The table lists the band gap and electron affinity of 7 films that contain nitrogen, calculated with revPBE+D3(BJ) in CP2K. Before these calculations, all structures were relaxed with PBEsol.

| crystal | crystal structure | film | band gap (eV) | electron affinity (eV) |
|---|---|---|---|---|
| Li2SnN2(11-20) | P-3m1 | 9.8 Å | 0.77 | 3.4 |
| ZnSiN2(11-20) | P3m1 | 9.1 Å | 1.15 | 3.9 |
| GaN(10-10) | wurtzite | 11.0 Å | 1.70 | 3.9 |
| ZnGeN2(100) | Pna2_1 | 8.2 Å | 1.16 | 4.2 |
| GaIn3AsN3(11-20) | P3m1 | 5.4 Å | 0.18 | 4.5 |
| AlIn2BN4(100) | I-4 | 11.4 Å | 0.37 | 4.5 |
| Ga2InN3(100) | Cmc2_1 | 9.9 Å | 1.35 | 4.6 |

The table reveals no consistent connection between electron affinity and band gap. The mean electron affinity is 4.5 eV among the 3 crystals that contain indium and 3.9 eV among the remainder.